For 13 crystals of three elements, the band gaps given here were computed with DD-RSH-CAM, using VASP 6.6.1. The crystal structures used here had been relaxed beforehand with HSE06. The column of mean atomic masses is derived from the formulas and is independent of the calculations.

```json
[
  {"crystal": "ZnSiN2 (Pna2_1)", "band gap (eV)": 5.516, "mean atomic mass (u)": 30.4},
  {"crystal": "Ca2SnO4 (I4/mmm)", "band gap (eV)": 5.929, "mean atomic mass (u)": 37.6},
  {"crystal": "SiSn3O8 (P3)", "band gap (eV)": 6.946, "mean atomic mass (u)": 42.7},
  {"crystal": "BaTiO3 (Amm2)", "band gap (eV)": 5.040, "mean atomic mass (u)": 46.6},
  {"crystal": "AlAgS2 (I-42d)", "band gap (eV)": 3.676, "mean atomic mass (u)": 49.7},
  {"crystal": "Ca2PbO4 (I4/mmm)", "band gap (eV)": 3.785, "mean atomic mass (u)": 50.2},
  {"crystal": "SrSnO3 (R-3c)", "band gap (eV)": 4.691, "mean atomic mass (u)": 50.9},
  {"crystal": "Sr2SnO4 (I4/mmm)", "band gap (eV)": 5.903, "mean atomic mass (u)": 51.1},
  {"crystal": "SrWS4 (I4_1/a)", "band gap (eV)": 2.497, "mean atomic mass (u)": 66.6},
  {"crystal": "MgCdSe2 (P-4m2)", "band gap (eV)": 3.050, "mean atomic mass (u)": 73.7},
  {"crystal": "SnSeS (I2_12_12_1)", "band gap (eV)": 3.108, "mean atomic mass (u)": 76.6},
  {"crystal": "SrPb3O4 (I4mm)", "band gap (eV)": 3.249, "mean atomic mass (u)": 96.7},
  {"crystal": "LaAuSe2 (Pnnm)", "band gap (eV)": 2.583, "mean atomic mass (u)": 123.5}
]
```

At 6.946 eV, the band gap of SiSn3O8 is the largest listed, whereas that of SrWS4, at 2.497 eV, is the smallest. Sorting the table by mean atomic mass shows the band gap changing in the opposite direction in most cases, if not in all. Not every pair follows it, however. For Sr2SnO4 the mean atomic mass is 51.1 u and for AlAgS2 it is 49.7 u, so Sr2SnO4 has the higher mean atomic mass, but its band gap of 5.903 eV is larger than the 3.676 eV found for AlAgS2.